Below are the lattice parameter a and density of states near the Fermi level of 12 crystals of space group P3m1 that contain lead. All values come from calculations with LDA in VASP 6.6.1.

| crystal | a (Å) | DOS within 0.2 eV of the Fermi level (states/eV per atom) |
|---|---|---|
| VSnPbC | 3.428 | 0.9 |
| MnPbAsP | 3.473 | 0.8 |
| OsPbAsP | 3.656 | 0.6 |
| RuPbAsP | 3.572 | 0.5 |
| GeSnPb2C2 | 3.520 | 0.4 |
| Si3Pb3C2 | 4.006 | 0.4 |
| SiPbAs2 | 4.343 | 0.3 |
| Si5Pb | 3.974 | 0.2 |
| Ge3Pb | 4.175 | 0.2 |
| SiGe3Pb2 | 4.247 | 0.1 |
| Si3Sn2Pb3 | 4.370 | 0.1 |
| AlGePbH | 4.195 | 0.1 |

At 4.370 Å, the lattice parameter a of Si3Sn2Pb3 is the largest in the set. That of VSnPbC, 3.428 Å, is the smallest. Crystals with a larger lattice parameter a mostly have a lower density of states near the Fermi level. The tendency does not hold for OsPbAsP and GeSnPb2C2. Of the two, OsPbAsP has the larger lattice parameter a (3.656 Å against 3.520 Å), while its density of states near the Fermi level is higher: 0.6 states/eV per atom against 0.4 states/eV per atom. On average, the lattice parameter a is 4.188 Å for the 5 crystals that contain silicon and 3.717 Å for the rest.